Below are the change in volume per atom, distance to the site's neighbours and substitution energy of 6 point defects in crystals that contain aluminium. The values come from GAM calculations done in VASP, not from measurement.

\begin{tabular}{lrrrrr}
\hline
crystal & crystal structure & defect & change in volume (\%) & mean distance to neighbours (Å) & substitution energy (eV) \\
\hline
Al5Mo & R-3c & Si-doped, cell of 48 atoms & -0.7 & 2.72 & -0.2 \\
Al2Pt & antifluorite & Fe-doped, cell of 48 atoms & -0.6 & 2.48 & 2.3 \\
AlN & zinc blende & Zn-doped, cell of 54 atoms & 0.9 & 2.04 & 3.5 \\
Al10WMo & P312 & Cd-doped, cell of 36 atoms & 1.4 & 2.81 & 1.7 \\
AlCo2Si2 & P-3m1 & Cd-doped, cell of 45 atoms & 1.5 & 2.45 & 2.8 \\
Al6C3N2 & R-3m & Si-doped, cell of 44 atoms & 3.3 & 2.28 & 3.2 \\
\hline
\end{tabular}

The highest substitution energy belongs to Zn-doped AlN, at 3.5 eV. The lowest belongs to Si-doped Al5Mo, at -0.2 eV. In most cases, the crystal with the larger distance to the site's neighbours has the lower substitution energy. Against the tendency, the substitution energy of Cd-doped Al10WMo is higher than that of Si-doped Al5Mo (1.7 eV against -0.2 eV), even though Cd-doped Al10WMo has the larger distance to the site's neighbours (2.81 Å against 2.72 Å). Only neutral defects are considered, and any atom added or removed is exchanged with its pure element.